Calculations with r2SCAN in VASP 6.6.1 supply the density of states near the Fermi level and mean nearest-neighbour distance of 10 elemental crystals, which the following table sets side by side.

| crystal | DOS within 0.2 eV of the Fermi level (states/eV per atom) | mean nearest-neighbour distance (Å) |
|---|---|---|
| W (Pm-3n) | 0.270 | 2.6046 |
| Au (hcp) | 0.281 | 2.8868 |
| Cd (R-3m) | 0.330 | 3.0356 |
| Pb (bcc) | 0.571 | 3.4215 |
| Sn (diamond) | 0.032 | 2.8428 |
| Zr (Ibam) | 1.008 | 3.0225 |
| Ir (I4/mmm) | 1.097 | 2.6526 |
| Cd (bcc) | 0.389 | 3.0611 |
| Pt (I4/mmm) | 1.096 | 2.7157 |
| Al (I-43d) | 0.392 | 2.7609 |

Pb has the largest mean nearest-neighbour distance in the table, 3.4215 Å, while W has the smallest, 2.6046 Å. The mean nearest-neighbour distances scatter without a clear trend when we order the crystals by density of states near the Fermi level.